Longitudinal speed of sound, Young's modulus and transverse speed of sound for crystals of three elements

The table below lists the longitudinal speed of sound, Young's modulus and transverse speed of sound of 10 crystals of three elements, calculated with GFN1-xTB in tblite 0.8.0.

| crystal | longitudinal speed of sound (km/s) | Young's modulus (GPa) | transverse speed of sound (km/s) |
|---|---|---|---|
| B6AsN5 (P31m) | 12.668 | 611.89 | 7.963 |
| Si5SnC6 (R3) | 9.418 | 296.21 | 5.485 |
| Si5PbC6 (P31m) | 8.424 | 290.32 | 4.929 |
| TaSi4C5 (Cm) | 7.738 | 221.93 | 4.145 |
| Ga5In3P8 (P3m1) | 5.303 | 87.39 | 2.856 |
| Al5InP6 (C222) | 6.514 | 87.19 | 3.534 |
| Ga2InAs3 (Imm2) | 4.142 | 64.88 | 2.127 |
| In8As5P3 (Amm2) | 3.943 | 47.81 | 1.830 |
| Ag2BrCl (P4/mmm) | 3.409 | 24.99 | 1.225 |
| LiAg3Cl4 (P-43m) | 3.340 | 14.70 | 1.134 |

There is a tendency for the longitudinal speed of sound to be higher where the Young's modulus is higher. Compared with Al5InP6, Ga5In3P8 has the higher Young's modulus (87.39 GPa against 87.19 GPa), but its longitudinal speed of sound, 5.303 km/s, is lower than the 6.514 km/s of Al5InP6.

Taking only the 4 crystals that contain indium, the mean Young's modulus comes to 71.82 GPa. The remaining crystals give 243.34 GPa. At 611.89 GPa, the Young's modulus of B6AsN5 is the highest in the table, while LiAg3Cl4 has the lowest, 14.70 GPa.